# Computed density and band gap for crystals of three elements

The density and band gap of 13 crystals of three elements are given below. Each value is a calculated result. The calculations used r2SCAN in VASP.

| crystal | density (g/cm³) | band gap (eV) |
|---|---|---|
| Rb3ScCl6 (Fm-3m) | 2.519 | 4.630 |
| CaSiO3 (R-3c) | 2.793 | 4.330 |
| Be5HgTe6 (Cm) | 5.707 | 1.897 |
| LiAlSe2 (R3m) | 3.457 | 1.340 |
| Rb2Co3S4 (Fmmm) | 3.987 | 1.216 |
| CrAuO2 (R-3m) | 9.671 | 1.196 |
| Na2Ti3Cl8 (R3m) | 2.822 | 0.602 |
| InB3P4 (P-4m2) | 3.886 | 0.170 |
| ZrHfN2 (Pmmn) | 10.482 | 0.000 |
| Pt2SeS (P4/mmm) | 12.241 | 0.000 |
| Ta2NbW3 (Cmmm) | 16.562 | 0.000 |
| TaRu3Si2 (P4/mmm) | 11.101 | 0.000 |
| MnPtP (half-Heusler) | 9.365 | 0.000 |

Crystals with a larger band gap mostly have a lower density. This is a tendency, not a strict rule. Be5HgTe6 and Na2Ti3Cl8 go against this tendency. Be5HgTe6 has the larger band gap, 1.897 eV against 0.602 eV. Yet its density is higher, 5.707 g/cm³ against 2.822 g/cm³. Rb2Co3S4 has a band gap of 1.216 eV, and CrAuO2 one of 1.196 eV. These are nearly equal. The density is 3.987 g/cm³ for Rb2Co3S4 but 9.671 g/cm³ for CrAuO2.